# Calculated band gap, density and volume per atom of crystals that contain oxygen

For this entry we calculated the band gap, density and volume per atom of 8 crystals that contain oxygen, using PBE as implemented in the unnamed plane-wave code. Keep in mind that the mean atomic mass is fixed by the formula and is not an output of the calculations. With PBE, calculated band gaps usually come out smaller than measured ones.

| crystal | band gap (eV) | density (g/cm³) | mean atomic mass (u) | volume per atom (Å³) |
|---|---|---|---|---|
| Li2NiO2 (P-3m1) | 1.4 | 4.05 | 21 | 8.6 |
| ZrPb2O3 (P6/mmm) | 0.0 | 6.96 | 92 | 22.0 |
| Ta2B2O (I4/mmm) | 0.0 | 8.70 | 80 | 15.2 |
| SrO (CsCl type) | 2.8 | 5.59 | 52 | 15.4 |
| Be3TeO2 (P6/mmm) | 2.2 | 2.45 | 31 | 21.1 |
| SnO (Cmmm) | 0.0 | 5.48 | 67 | 20.4 |
| BaSr2O2 (Fmmm) | 0.0 | 2.78 | 69 | 41.2 |
| Al3BiO3 (P31m) | 0.8 | 3.53 | 48 | 22.7 |

Crystals with a larger band gap tend to have a lower mean atomic mass, though this is a tendency and not a strict rule. Take SrO (band gap 2.8 eV, mean atomic mass 52 u) and Li2NiO2 (band gap 1.4 eV, mean atomic mass 21 u). The first has the larger band gap, but its mean atomic mass is higher, which goes against the trend.